The surface energy and mean nearest-neighbour distance of films that contain nickel

We calculated the surface energy and mean nearest-neighbour distance of 20 films that contain nickel using PET-OMat-S as implemented in UPET 0.3.1. The table below collects the values.

```
crystal           crystal structure    film  surface energy (J/m²)  mean nearest-neighbour distance (Å)
LiNiO2(100)                    C2/m   4.8 Å                  1.118                                 1.85
NiS(110)                  rock salt  13.2 Å                  0.587                                 2.29
Ni2SiGe(001)                 P2_1/m   5.7 Å                  1.215                                 2.31
NiPdSi2(100)                 Pmn2_1   5.1 Å                  1.294                                 2.31
NiIrSi2(100)                 Pmn2_1   5.2 Å                  1.836                                 2.31
VNiSi(110)             half-Heusler   5.8 Å                  2.071                                 2.32
TiNiSi2(001)                   Pmmn   9.7 Å                  0.982                                 2.38
CoNi3(100)                   I4/mmm   3.5 Å                  2.388                                 2.38
Al2NiCu(100)                   Imm2   8.2 Å                  1.486                                 2.45
NiCu(001)                      C2/m   4.2 Å                  1.943                                 2.45
Ga3Ni2(0001)                  P-3m1  14.8 Å                  1.373                                 2.45
VNi4Mo(110)                    C2/m   9.8 Å                  2.854                                 2.46
Al5CoNi2Rh2(100)               C2/m  17.6 Å                  1.762                                 2.47
NiRu(11-20)                    R-3m   7.9 Å                  2.417                                 2.48
Mg4Ni3(110)                    C2/m  11.4 Å                  1.027                                 2.50
Ni3Pt(100)                     C2/m  12.7 Å                  1.849                                 2.52
In2Ni3Bi2(001)                 C2/m  10.4 Å                  0.681                                 2.60
Hf4NiP(101)                  P4/mcc   6.0 Å                  1.695                                 2.61
NiBi(10-10)               NiAs type  10.7 Å                  0.775                                 2.63
LiInCdNi(110)                 F-43m   6.8 Å                  0.841                                 2.72
```

There was no obvious pattern connecting the mean nearest-neighbour distance to the surface energy in this set. Although the mean nearest-neighbour distance of NiRu(11-20) (2.48 Å) was close to that of Mg4Ni3(110) (2.50 Å), their surface energies differed markedly, at 2.417 J/m² and 1.027 J/m².